**Distance to the site's neighbours, density of states near the Fermi level and substitution energy for scandium-doped crystals**

For 8 scandium-doped crystals, the table reports distance to the site's neighbours, density of states near the Fermi level and substitution energy. All entries come from PBEsol calculations run in the unnamed code.

```
crystal,crystal structure,defect,mean distance to neighbours (Å),DOS within 0.4 eV of the Fermi level (states/eV per atom),substitution energy (eV)
Ta3Nb2VC3,P3m1,"Sc-doped, cell of 36 atoms",2.242,0.479,0.582
Zr5HfN6,P-1,"Sc-doped, cell of 24 atoms",2.262,0.302,-0.519
NbWS4,–,"Sc-doped, sheet, cell of 36 atoms",2.523,0.422,0.420
TiTaSi4,Amm2,"Sc-doped, cell of 30 atoms",2.678,0.378,-0.044
Ti2WMoSi4,Pmm2,"Sc-doped, cell of 32 atoms",2.793,0.472,0.555
Ti3In3Ir2,P-62m,"Sc-doped, cell of 24 atoms",2.925,0.514,-0.341
ZrHf5,P-6m2,"Sc-doped, cell of 24 atoms",3.143,0.886,-0.129
Zr6In2Co,P-62m,"Sc-doped, cell of 27 atoms",3.190,1.105,-0.136
```

In general, a larger distance to the site's neighbours goes with a higher density of states near the Fermi level in this table. Sc-doped TiTaSi4 and Sc-doped Ta3Nb2VC3 run against this tendency: Sc-doped TiTaSi4 has the larger distance to the site's neighbours of the two (2.678 Å against 2.242 Å), yet its density of states near the Fermi level is lower (0.378 states/eV per atom against 0.479 states/eV per atom). Among all entries, Sc-doped Zr6In2Co shows the highest density of states near the Fermi level (1.105 states/eV per atom) and Sc-doped Zr5HfN6 the lowest (0.302 states/eV per atom). Mean density of states near the Fermi level: 0.764 states/eV per atom for the 3 crystals that contain zirconium, 0.453 states/eV per atom for the others. All defects are neutral. Their energies refer to atoms exchanged with the pure elements.